# Reading a table of crystals of space group P4/nmm: density and mean nearest-neighbour distance

We begin with a table of 6 crystals of space group P4/nmm, giving the density and mean nearest-neighbour distance of each as calculated with PBEsol in the program Quantum ESPRESSO 7.5.

```
crystal  density (g/cm³)  mean nearest-neighbour distance (Å)
AgBiTeO             9.29                                 2.61
LaClO               5.56                                 2.61
MgPbO2              6.04                                 2.15
LaCuSb2             7.72                                 2.90
NaMgP               2.05                                 2.69
LaCoAsO             7.19                                 2.33
```

The density does not follow the mean nearest-neighbour distance in any obvious way here. The density is highest for AgBiTeO (9.29 g/cm³) and lowest for NaMgP (2.05 g/cm³).